For this exercise, the band gap and maximum zone-centre phonon frequency without LO shift of 16 crystals of three elements were calculated with PBE+D3, using SIESTA, and collected in the table below. The mean atomic mass needed no calculation of the kind described above, since it followed from the formula alone.

\begin{tabular}{lrrr}
\hline
crystal & band gap (eV) & mean atomic mass (u) & max. phonon at Γ, no LO shift (cm⁻¹) \\
\hline
LaAlSi (I4\_1md) & 0.0 & 65 & 429 \\
Li4PH (I4\_1/a) & 1.0 & 10 & 1005 \\
MgSnN2 (R3m) & 0.0 & 43 & 639 \\
CsKF2 (P4/mmm) & 5.1 & 53 & 197 \\
Al5P4N (Imm2) & 0.6 & 27 & 637 \\
CaCd2As2 (P-3m1) & 0.4 & 83 & 194 \\
Cd2PbTe3 (P3m1) & 1.1 & 136 & 154 \\
Al2PN (R3m) & 0.0 & 25 & 640 \\
LiInO2 (I4\_1/amd) & 1.9 & 38 & 533 \\
CaCdCl4 (C2/m) & 3.7 & 49 & 253 \\
GaInSb2 (R3m) & 0.0 & 107 & 209 \\
Sr3CdF8 (Pm-3m) & 4.9 & 44 & 355 \\
CsRbF2 (P4/mmm) & 5.2 & 64 & 168 \\
CdHgS2 (P-4m2) & 0.4 & 94 & 295 \\
CdSnO3 (R32) & 0.2 & 56 & 594 \\
B2PN (Cm) & 0.0 & 17 & 1071 \\
\hline
\end{tabular}

The highest maximum zone-centre phonon frequency without LO shift in the table belonged to B2PN, at 1071 cm⁻¹, while Cd2PbTe3 had the lowest maximum zone-centre phonon frequency without LO shift, at 154 cm⁻¹. On the whole, the maximum zone-centre phonon frequency without LO shift was lower where the mean atomic mass was higher. This did not hold for LaAlSi and CsKF2. Although the mean atomic mass was higher for LaAlSi (65 u) than for CsKF2 (53 u), the maximum zone-centre phonon frequency without LO shift of LaAlSi (429 cm⁻¹) was higher than that of CsKF2 (197 cm⁻¹). Averaged over the 4 crystals that contain phosphorus, the maximum zone-centre phonon frequency without LO shift was 838 cm⁻¹. The remaining crystals averaged 335 cm⁻¹. As is usual for PBE+D3, the calculated band gaps were likely smaller than measured ones.